For 10 films with (11-20) faces, the minimum direct gap, ionisation energy and electron affinity listed here were calculated with HSE06@PBE, using GPAW. The crystal structures had been relaxed with r2SCAN before these calculations.

| crystal | crystal structure | film | minimum direct gap (eV) | ionisation energy (eV) | electron affinity (eV) |
|---|---|---|---|---|---|
| CsSbF6(11-20) | R-3 | 11.3 Å | 7.9 | 11.314 | 3.46 |
| CdZnS2(11-20) | P3m1 | 7.9 Å | 3.1 | 6.858 | 3.72 |
| CdS(11-20) | wurtzite | 8.3 Å | 2.7 | 6.786 | 4.04 |
| GaAlN2(11-20) | P3m1 | 7.9 Å | 3.4 | 6.527 | 3.14 |
| GaBN2(11-20) | P3m1 | 5.7 Å | 3.1 | 6.000 | 2.88 |
| AlInSbP(11-20) | R3m | 6.4 Å | 1.1 | 5.433 | 4.44 |
| AlGaSbAs(11-20) | P3m1 | 6.3 Å | 1.5 | 5.399 | 4.38 |
| LiBC(11-20) | P6_3/mmc | 6.9 Å | 1.7 | 4.756 | 3.03 |
| Ba2PCl(11-20) | R-3m | 4.6 Å | 1.9 | 3.437 | 1.52 |
| Rb2PdC2(11-20) | P-3m1 | 5.3 Å | 1.8 | 2.249 | 0.68 |

Of the crystals listed, CsSbF6(11-20) has the largest minimum direct gap, 7.9 eV, and AlInSbP(11-20) the smallest, 1.1 eV. A larger minimum direct gap is, for the most part, accompanied by a higher ionisation energy. An exception appears with Ba2PCl(11-20) and AlInSbP(11-20). Although Ba2PCl(11-20) has the larger minimum direct gap (1.9 eV against 1.1 eV), its ionisation energy of 3.437 eV is lower than the 5.433 eV of AlInSbP(11-20). A further exception is found for Rb2PdC2(11-20) and AlGaSbAs(11-20). Rb2PdC2(11-20) has the larger minimum direct gap (1.8 eV against 1.5 eV), yet its ionisation energy of 2.249 eV is lower than the 5.399 eV of AlGaSbAs(11-20).